## Computed Young's modulus and transverse speed of sound of crystals of space group C2/m

The table lists Young's modulus and transverse speed of sound for 10 crystals of space group C2/m, calculated at the PET-OMat-S level with UPET 0.3.1. The mean atomic mass is not a calculated result but follows from the formula.

| crystal | Young's modulus (GPa) | transverse speed of sound (km/s) | mean atomic mass (u) |
|---|---|---|---|
| Ta2W3 | 230 | 2.2 | 183 |
| CoNi3Pt2 | 245 | 2.6 | 104 |
| Ni3Sb4 | 77 | 1.8 | 95 |
| Hf2WMoN4 | 412 | 3.5 | 87 |
| VMo3N2 | 319 | 3.8 | 61 |
| Nb4CrN5 | 258 | 3.6 | 49 |
| LiZr2S4 | 68 | 2.7 | 45 |
| Co3RuSi8 | 132 | 3.1 | 42 |
| NbCr3C4 | 303 | 4.3 | 37 |
| CrNiB8 | 382 | 6.0 | 20 |

The Young's moduli span 68 GPa (LiZr2S4) to 412 GPa (Hf2WMoN4). The transverse speed of sound tends to follow the Young's modulus: a higher Young's modulus usually comes with a higher transverse speed of sound. The tendency does not hold for Hf2WMoN4 and NbCr3C4. With a higher Young's modulus (412 GPa against 303 GPa), Hf2WMoN4 still has a lower transverse speed of sound (3.5 km/s against 4.3 km/s). For the 3 crystals that contain nitrogen, the mean Young's modulus comes to 330 GPa, while the other crystals give 205 GPa.